# Elastic constant C12, elastic constant C44, formation energy and Debye temperature of crystals of space group P4mm

The table below lists the elastic constant C12, elastic constant C44, formation energy and Debye temperature of 11 crystals of space group P4mm, all calculated with MACE-MPA-0 in MACE.

| crystal | C12 (GPa) | C44 (GPa) | formation energy (eV/atom) | elastic Debye temperature (K) |
|---|---|---|---|---|
| HfTiCN | 179 | 155 | -1.3705 | 636.48 |
| CoNi2Pt | 108 | 129 | -0.0192 | 405.74 |
| TiTaNbRu9 | 202 | 118 | -0.1639 | 386.67 |
| Al2NiCuRu2 | 149 | 112 | -0.3363 | 469.48 |
| Al3NiPtRu | 150 | 95 | -0.7944 | 408.99 |
| CoCuPtMo9 | 207 | 80 | 0.0925 | 282.10 |
| Sr2HfTiO6 | 100 | 76 | -3.4047 | 505.33 |
| TiTaMo2 | 138 | 46 | -0.0854 | 327.91 |
| TiTaNbRu3 | 116 | 42 | -0.4432 | 322.52 |
| ZrTaNbRu3 | 141 | 37 | -0.3789 | 275.00 |
| HfTaNbRu3 | 128 | 34 | -0.4320 | 246.29 |

On the whole, the Debye temperature is higher where the elastic constant C44 is higher, although this is a tendency and not a strict rule. One exception: TiTaNbRu9 has a higher elastic constant C44 than Sr2HfTiO6 (118 GPa against 76 GPa), while its Debye temperature is lower (386.67 K against 505.33 K). The Debye temperature is highest for HfTiCN, at 636.48 K, and lowest for HfTaNbRu3, at 246.29 K. The mean Debye temperature is 311.68 K for the 5 crystals that contain tantalum and 451.35 K for all the others. The series TiTaNbRu3 322.52 K, ZrTaNbRu3 275.00 K, HfTaNbRu3 246.29 K differs in one element only, taken from successive rows of one group. The Debye temperature falls at every step.